Worked example: the maximum zone-centre phonon frequency without LO shift, elastic constant C33 and shear modulus of crystals of four elements

We begin with a table of 15 crystals of four elements. It shows the maximum zone-centre phonon frequency without LO shift, elastic constant C33 and shear modulus of each crystal, calculated in SevenNet with SevenNet-0.

| crystal | max. phonon at Γ, no LO shift (cm⁻¹) | C33 (GPa) | shear modulus (GPa) |
|---|---|---|---|
| NaFe4BiO8 (R3m) | 636.78 | 96.03 | 26.91 |
| MnFeNiPd (P4mm) | 303.14 | 115.58 | 47.84 |
| Ti4CrFe2Co (R3m) | 257.85 | 222.62 | 37.39 |
| CsAuC2N2 (R-3) | 2157.66 | 25.94 | 4.49 |
| Li2TaNbSe6 (R3) | 256.01 | 61.59 | 6.42 |
| MgCdCu2O4 (P3m1) | 464.07 | 162.49 | 12.15 |
| InCu2BTe4 (I-4) | 465.83 | 66.01 | 12.86 |
| Ba2ZrRuO6 (P4/mmm) | 620.76 | 256.81 | 72.97 |
| YScAl2As4 (I4/mmm) | 219.96 | 158.33 | 27.16 |
| Mg2ZnCd2Te5 (R3m) | 253.27 | 58.77 | 11.46 |
| Al5CoNi3Cu (P4mm) | 326.15 | 168.01 | 35.31 |
| TiTaCo3Ru3 (P-4m2) | 208.90 | 261.15 | 38.04 |
| ScGaAu2S4 (P-3m1) | 358.11 | 236.24 | 18.75 |
| La6InHgC2 (P4/mmm) | 357.47 | 97.62 | 19.96 |
| MgCd2NiO4 (P3m1) | 501.50 | 110.03 | 20.72 |

In this table, maximum zone-centre phonon frequency without LO shift and elastic constant C33 show no clear relation to each other. A similar maximum zone-centre phonon frequency without LO shift does not imply a similar elastic constant C33, as MgCdCu2O4 (464.07 cm⁻¹, 162.49 GPa) and InCu2BTe4 (465.83 cm⁻¹, 66.01 GPa) show.